The table below lists the gap between filled and empty levels and maximum atomic spin moment of 9 zinc-doped crystals. All values were calculated with HSE06 in VASP. The structures used here had been relaxed beforehand with a different method, PBE.

| crystal | crystal structure | defect | gap between filled and empty levels (eV) | max. spin moment of an atom (μB) |
|---|---|---|---|---|
| AlP | zinc blende | Zn-doped, cell of 54 atoms | 0.00 | 0.1 |
| ScAlGaInS6 | R3 | Zn-doped, cell of 40 atoms | 0.26 | 0.1 |
| Al2CdTe4 | I-4 | Zn-doped, cell of 35 atoms | 0.06 | 0.1 |
| VAlO4 | P6_3mc | Zn-doped, cell of 36 atoms | 0.07 | 0.1 |
| GaInSe2 | – | Zn-doped, sheet, cell of 36 atoms | 0.47 | 0.1 |
| TlBiTe2 | R-3m | Zn-doped, cell of 28 atoms | 0.00 | 0.2 |
| AlGaCu2O4 | P-3m1 | Zn-doped, cell of 32 atoms | 0.57 | 0.2 |
| GaInSeS | – | Zn-doped, sheet, cell of 36 atoms | 0.93 | 0.2 |
| FeBO3 | R-3c | Zn-doped, cell of 40 atoms | 0.00 | 4.3 |

Sorting by maximum atomic spin moment does not put the gap between filled and empty levels values into any recognisable order. Splitting the table into the 4 crystals that contain gallium and the rest gives mean gap between filled and empty levels values of 0.56 eV and 0.03 eV.